This table brings together the transverse speed of sound, maximum zone-centre phonon frequency without LO shift and mean nearest-neighbour distance of 12 crystals of space group Pmmm. The numbers come from calculations with SevenNet-l3i5 in SevenNet 0.13.0.

```
crystal      transverse speed of sound (km/s)  max. phonon at Γ, no LO shift (cm⁻¹)  mean nearest-neighbour distance (Å)
Fe2CoPt                                  2.68                                 301.8                               2.4876
AlCuAgPt                                 1.90                                 235.4                               2.6433
TiCoNiIr                                 2.36                                 241.0                               2.5993
Ti2TaNbAl12                              2.81                                 340.6                               2.7183
Fe6Co5Pd                                 2.55                                 322.5                               2.4675
TiNbV2O8                                 3.31                                 756.2                               1.9763
ZrTi2WO8                                 3.65                                 726.2                               2.0172
GaCuAgPt                                 1.58                                 191.5                               2.6568
MnFe2Pd5Pt4                              2.37                                 230.4                               2.7373
MnFeNiPt                                 2.15                                 229.7                               2.5994
InCuAgPt                                 1.50                                 173.7                               2.8058
Co2AgIr                                  2.42                                 214.2                               2.5556
```

Crystals with a higher transverse speed of sound mostly have a higher maximum zone-centre phonon frequency without LO shift as well, though the trend is not strict. An exception to this trend shows up with Co2AgIr and AlCuAgPt. Although Co2AgIr has the higher transverse speed of sound of the two (2.42 km/s against 1.90 km/s), its maximum zone-centre phonon frequency without LO shift is lower, at 214.2 cm⁻¹ against 235.4 cm⁻¹. ZrTi2WO8 stands out with the highest transverse speed of sound in the table (3.65 km/s), and InCuAgPt has the lowest transverse speed of sound (1.50 km/s).